**A table of mean nearest-neighbour distance, density of states near the Fermi level and formation energy for crystals of space group I4mm**

The mean nearest-neighbour distance, density of states near the Fermi level and formation energy in this table came from HSE06 calculations run in the unnamed code, one for each of the 16 crystals of space group I4mm.

\begin{tabular}{lrrr}
\hline
crystal & mean nearest-neighbour distance (Å) & DOS within 0.2 eV of the Fermi level (states/eV per atom) & formation energy (eV/atom) \\
\hline
In4Bi3Sb & 3.049 & 0.197 & -0.018 \\
BaIn2AuGe & 2.859 & 0.259 & -0.554 \\
SrAgGe3 & 2.787 & 0.220 & -0.254 \\
BaAl2AuGe & 2.761 & 0.268 & -0.584 \\
SrAuGe3 & 2.749 & 0.189 & -0.388 \\
BaGa3Pt & 2.729 & 0.404 & -0.705 \\
HfTi3Ge2 & 2.683 & 0.720 & -0.657 \\
SrPdGe3 & 2.673 & 0.322 & -0.586 \\
SrGa3Pt & 2.672 & 0.338 & -0.730 \\
SrCuGe3 & 2.657 & 0.192 & -0.309 \\
LaGa3Pt & 2.633 & 0.346 & -0.963 \\
Ti3NbGe2 & 2.632 & 0.584 & -0.614 \\
Ti3TaGe2 & 2.627 & 0.546 & -0.574 \\
SrRhGe3 & 2.599 & 0.280 & -0.635 \\
MgGa3Pt & 2.595 & 0.254 & -0.484 \\
SrNiGe3 & 2.543 & 0.267 & -0.452 \\
\hline
\end{tabular}

Crystals whose density of states near the Fermi level was higher usually had a formation energy that was lower, with some exceptions. Ti3NbGe2 and SrGa3Pt were among the cases that broke the trend. With 0.584 states/eV per atom, Ti3NbGe2 had a density of states near the Fermi level that was higher than the 0.338 states/eV per atom of SrGa3Pt, and still its formation energy of -0.614 eV/atom was higher than the -0.730 eV/atom of SrGa3Pt. When we split the table, the 4 crystals that contain gallium averaged a formation energy of -0.720 eV/atom and the rest one of -0.469 eV/atom.